**Computed electron affinity and band gap of films that contain oxygen**

The following data cover 18 films that contain oxygen. For each, the table gives the electron affinity and band gap, calculated with PBE in the unnamed plane-wave code.

| crystal | crystal structure | film | electron affinity (eV) | band gap (eV) |
|---|---|---|---|---|
| GeO2(001) | rutile | 8.7 Å | 6.5 | 0.49 |
| WO3(11-20) | P6/mmm | 8.7 Å | 6.2 | 0.72 |
| ZnO(10-10) | wurtzite | 14.2 Å | 4.9 | 0.85 |
| MgCd3O4(010) | Cm | 5.3 Å | 4.5 | 1.22 |
| Ca2PbO4(010) | Pbam | 19.8 Å | 3.6 | 1.53 |
| Na3BiO4(100) | I-42m | 5.2 Å | 4.2 | 1.65 |
| MgZn2O3(110) | Cmc2_1 | 9.7 Å | 3.8 | 1.85 |
| BaSr2CaO4(11-20) | – | 8 Å, Ca at the surface | 1.5 | 1.92 |
| HfTiO4(100) | C2/m | 6.1 Å | 3.6 | 2.04 |
| TiWO5(100) | Pmn2_1 | 7.6 Å | 4.7 | 2.22 |
| Ba2YNbO6(110) | Fm-3m | 9.0 Å | 2.9 | 2.36 |
| RbLuSO(11-20) | R3m | 7.4 Å | 1.8 | 2.41 |
| Lu2Si3N4O3(100) | P-42_1m | 3.8 Å | 2.8 | 2.41 |
| LaAgO2(11-20) | P6_3/mmc | 7.7 Å | 1.9 | 2.45 |
| TiZnO3(010) | Pna2_1 | 10.2 Å | 4.1 | 2.66 |
| YTaPb2O6(010) | Amm2 | 6.2 Å | 2.2 | 3.31 |
| Li2GeO3(100) | Cmc2_1 | 14.5 Å | 2.6 | 3.63 |
| HfO2(100) | P4_2/nmc | 14.4 Å | 2.0 | 3.87 |

As a rule, crystals with a larger electron affinity have a smaller band gap, though the tendency is not strict. One exception is TiZnO3(010). Its electron affinity is larger than that of BaSr2CaO4(11-20) (4.1 eV against 1.5 eV), yet its band gap is larger (2.66 eV against 1.92 eV).

Comparing TiWO5(100) with Ca2PbO4(010) gives one more exception: TiWO5(100) has a larger electron affinity, 4.7 eV against 3.6 eV, yet a larger band gap, 2.22 eV against 1.53 eV. The electron affinity ranges from 1.5 eV for BaSr2CaO4(11-20) to 6.5 eV for GeO2(001).